**Calculated shear moduli of crystals that contain strontium**

For 9 crystals that contain strontium I computed the shear moduli with PBE in VASP 6.6.1. The table gives the results. The mean atomic mass is taken from the formula and is not an output of the calculations.

| crystal | structure | shear modulus (GPa) | mean atomic mass (u) |
|---|---|---|---|
| SrCl2 | Pnnm | 8 | 52.84 |
| SrC2 | C2/c | 12 | 37.21 |
| SrZrAg2S4 | Cmm2 | 20 | 65.35 |
| SrMg2Sb2 | P-3m1 | 25 | 75.95 |
| SrPb3Se4 | Pm-3m | 26 | 128.14 |
| Sr2CaMgC4O12 | Pm | 27 | 23.98 |
| Sr2Li2AsP | Pmm2 | 28 | 49.17 |
| SrTi2PbO6 | P4mm | 43 | 48.65 |
| BaSrMgWO6 | F-43m | 77 | 52.91 |

The shear modulus and the mean atomic mass do not appear to be related in any clear way here. The shear modulus ranges from 8 GPa for SrCl2 to 77 GPa for BaSrMgWO6. The 3 crystals that contain oxygen have a mean shear modulus of 49 GPa, the others one of 20 GPa.